# Crystals that contain oxygen: effective hole mass, formation energy, effective electron mass and band gap

Below are 8 crystals that contain oxygen with their effective hole mass, formation energy, effective electron mass and band gap. Each value was calculated in Quantum ESPRESSO 7.5 with PBE.

| crystal | structure | hole mass (mₑ) | formation energy (eV/atom) | electron mass (mₑ) | band gap (eV) |
|---|---|---|---|---|---|
| Sr2Hf3PbO9 | P4/mmm | 1.668 | -3.08 | 0.828 | 3.09 |
| Zr2SiGeO8 | Cmm2 | 2.187 | -2.60 | 0.865 | 2.50 |
| SiGeO4 | Pmmm | 1.357 | -2.05 | 0.333 | 2.65 |
| ZrGe3O8 | Pm | 7.603 | -1.96 | 0.569 | 2.88 |
| GeSnO3 | Amm2 | 1.787 | -1.17 | 0.361 | 0.96 |
| TaNbAl2O8 | C2/m | 1.708 | -2.80 | 0.894 | 1.63 |
| LuYO3 | R-3c | 0.785 | -3.46 | 0.472 | 3.70 |
| VAlSn2O8 | I-4 | 4.754 | -1.92 | 2.133 | 1.49 |

ZrGe3O8 has the largest effective hole mass in the table, 7.603 mₑ. LuYO3 has the smallest effective hole mass, 0.785 mₑ. As a rule of thumb, a higher formation energy comes with a larger effective hole mass in this table. Some crystals do not follow it. The trend does not hold for SiGeO4 and TaNbAl2O8. Formation energy: -2.05 eV/atom for SiGeO4, -2.80 eV/atom for TaNbAl2O8. Effective hole mass: 1.357 mₑ for SiGeO4, 1.708 mₑ for TaNbAl2O8. So SiGeO4 has the higher formation energy, but its effective hole mass is smaller. Likewise, GeSnO3 has a higher formation energy than ZrGe3O8, -1.17 eV/atom against -1.96 eV/atom, but a smaller effective hole mass, 1.787 mₑ against 7.603 mₑ.